### The Drude plasma energy and bulk modulus of elemental crystals from calculation

Calculations with the unnamed code at the PBEsol level supply the Drude plasma energy and bulk modulus of the 10 elemental crystals assembled in the table.

| crystal | Drude plasma energy (eV) | bulk modulus (GPa) |
|---|---|---|
| Ti (P6/mmm) | 3.296 | 120 |
| Rb (bcc) | 3.798 | 3 |
| Ti (hcp) | 3.946 | 119 |
| La (P6_3/mmc) | 4.104 | 27 |
| W (bcc) | 7.818 | 323 |
| V (bcc) | 8.424 | 198 |
| Ag (P6_3/mmc) | 8.941 | 119 |
| In (hcp) | 10.076 | 44 |
| Ir (fcc) | 10.745 | 388 |
| Al (fcc) | 12.483 | 83 |

Across the table, the bulk modulus and the Drude plasma energy appear largely unrelated. Of the crystals in the table, Al has the highest Drude plasma energy, at 12.483 eV, while Ti (P6/mmm) has the lowest, at 3.296 eV.